Calculations with PBE in VASP gave the Fermi velocity and lattice parameter c of 6 crystals of the NiAs type that contain selenium. These values are collected in the table. Mean atomic mass depends only on the formula. It is not a result of the calculations.

| crystal | mean atomic mass (u) | mean Fermi velocity (×10⁵ m/s) | c (Å) |
|---|---|---|---|
| CoSe | 69 | 3.3 | 5.2173 |
| CuSe | 71 | 5.4 | 5.3182 |
| CrSe | 65 | 3.4 | 6.1160 |
| GaSe | 74 | 8.0 | 6.7675 |
| ZrSe | 85 | 4.2 | 7.4589 |
| SnSe | 99 | 5.8 | 7.5005 |

The mean atomic mass tends to follow the lattice parameter c. It is mostly higher where the lattice parameter c is larger. CrSe is an exception. Its lattice parameter c is larger than that of CoSe, 6.1160 Å against 5.2173 Å. Yet its mean atomic mass is lower, 65 u against 69 u. The lattice parameter c is largest for SnSe and smallest for CoSe. The values are 7.5005 Å and 5.2173 Å.